The table lists maximum zone-centre phonon frequency without LO shift, formation energy, mean nearest-neighbour distance and minimum optical phonon frequency for 13 crystals of space group Pmm2, calculated with SevenNet-0 in SevenNet.

```
crystal     max. phonon at Γ, no LO shift (cm⁻¹)  formation energy (eV/atom)  mean nearest-neighbour distance (Å)  min. optical phonon at Γ (cm⁻¹)
GaAg6Bi                                   149.41                        0.07                               2.9111                            19.33
BaPd2BiSb                                 155.48                       -0.74                               2.9229                           -35.09
KGaSO                                     408.77                       -1.25                               2.1964                            60.17
Al5BAs6                                   561.00                       -0.33                               2.3529                            63.81
Li3Ag3Sn2                                 298.22                       -0.27                               2.8591                            45.99
LiTi2BiO6                                 761.83                       -2.50                               1.9230                            53.17
HfMoN2                                    578.73                       -0.97                               2.2143                           105.62
Sr2NbSbO6                                 735.12                       -2.39                               2.0755                           -93.73
Ba2SrZr3O9                                752.72                       -3.25                               2.2624                            43.63
AgPtMo2                                   181.41                        0.05                               2.6911                            55.97
Mg2HfTiO6                                 825.08                       -2.83                               1.9384                           -62.13
TiPbSeO2                                  812.65                       -1.73                               2.1714                           -86.16
Al3BSb2As2                                570.40                       -0.09                               2.4038                            57.75
```

The mean nearest-neighbour distance tends to fall as the maximum zone-centre phonon frequency without LO shift rises, with some exceptions. The comparison between Ba2SrZr3O9 and KGaSO breaks the pattern. The maximum zone-centre phonon frequency without LO shift is 752.72 cm⁻¹ for Ba2SrZr3O9 and 408.77 cm⁻¹ for KGaSO, but the mean nearest-neighbour distance of Ba2SrZr3O9, 2.2624 Å, is larger than the 2.1964 Å found for KGaSO. The mean nearest-neighbour distance is largest for BaPd2BiSb and smallest for LiTi2BiO6, at 2.9229 Å and 1.9230 Å.

Imaginary frequencies appear in the table as negative values, and their presence means the structure is not stable in this form.